Below are the change in volume per atom, distance to the site's neighbours and density of states near the Fermi level of 13 point defects in crystals that contain aluminium. All values were calculated with r2SCAN using VASP 6.6.1.

| crystal | crystal structure | defect | change in volume (%) | mean distance to neighbours (Å) | DOS within 0.4 eV of the Fermi level (states/eV per atom) |
|---|---|---|---|---|---|
| Ta3AlC2 | P6_3/mmc | 5.56% Zr | 0.90 | 2.270 | 0.2 |
| Al5InAs6 | P-3m1 | 5% Pb | 2.27 | 2.907 | 0.2 |
| Al2CoRh | P4/mmm | 12.5% Pd | 0.46 | 2.731 | 0.3 |
| HfNbAlC | P-3m1 | 12.5% Sc | 0.31 | 2.269 | 0.3 |
| TiNbAlC | P-3m1 | 12.5% Zr | 1.11 | 2.255 | 0.3 |
| LiAl2Rh | Heusler | Si-doped, cell of 32 atoms | -0.67 | 2.532 | 0.3 |
| Al4CoNiRu2 | Cmmm | 25% Ir | 0.15 | 2.713 | 0.4 |
| Ba5Al5Pb | P-6m2 | In-doped, cell of 33 atoms | 0.69 | 2.839 | 0.4 |
| Al3InNi4 | Im-3m | Ga-doped, cell of 32 atoms | -1.80 | 2.449 | 0.4 |
| LaAl3Pd2 | P6/mmm | 5.56% In | 1.04 | 2.799 | 0.5 |
| BaAlSi | P-6m2 | 25% Ga | 1.90 | 2.508 | 0.5 |
| NbCrAlC | P6_3mc | Ge-doped, cell of 32 atoms | 3.88 | 2.432 | 0.6 |
| AlWMo2 | Heusler | 12.5% Hg | 1.03 | 2.784 | 0.8 |

The density of states near the Fermi level and the distance to the site's neighbours don't seem to be connected in any clear way here. For the 4 crystals that contain carbon, the distance to the site's neighbours comes to 2.306 Å on average, against 2.696 Å for the remaining ones. The distance to the site's neighbours ranges from 2.255 Å for TiNbAlC with 12.5% Zr up to 2.907 Å for Al5InAs6 with 5% Pb.